Crystals of four elements: formation energies

Below you will find 9 crystals of four elements, together with their formation energies. These numbers were calculated using VASP 6.6.1 and PBEsol. Unlike the other columns, the mean atomic mass is simply worked out from the formula of each crystal. These results do not show whether each crystal can be made in practice, and some of them are known only on paper.

| crystal | structure | mean atomic mass (u) | formation energy (eV/atom) |
|---|---|---|---|
| TaNbCoO6 | Cm | 47.6 | -2.279 |
| NbVWS8 | Cm | 53.1 | -0.410 |
| HfTiW2O8 | Cmmm | 60.2 | -2.634 |
| La2TiBiO6 | P4/mmm | 63.1 | -2.413 |
| Y6AlGaC2 | Fm-3m | 65.4 | -0.486 |
| ScZn2Te3F | P-6m2 | 82.5 | -1.023 |
| NiPtSiGe | P4mm | 88.6 | -0.429 |
| Tl8Te3SeS4 | Cmm2 | 139.1 | -0.183 |
| Au4SiPbSb4 | Amm2 | 151.0 | 0.174 |

The highest formation energy in this table is that of Au4SiPbSb4, 0.174 eV/atom, while the lowest is that of HfTiW2O8, -2.634 eV/atom. The formation energy and the mean atomic mass tend to rise together in this table, although not without exception. Not every pair follows this. The mean atomic mass of NbVWS8 (53.1 u) is lower than that of ScZn2Te3F (82.5 u), even though NbVWS8 has a higher formation energy, -0.410 eV/atom against -1.023 eV/atom.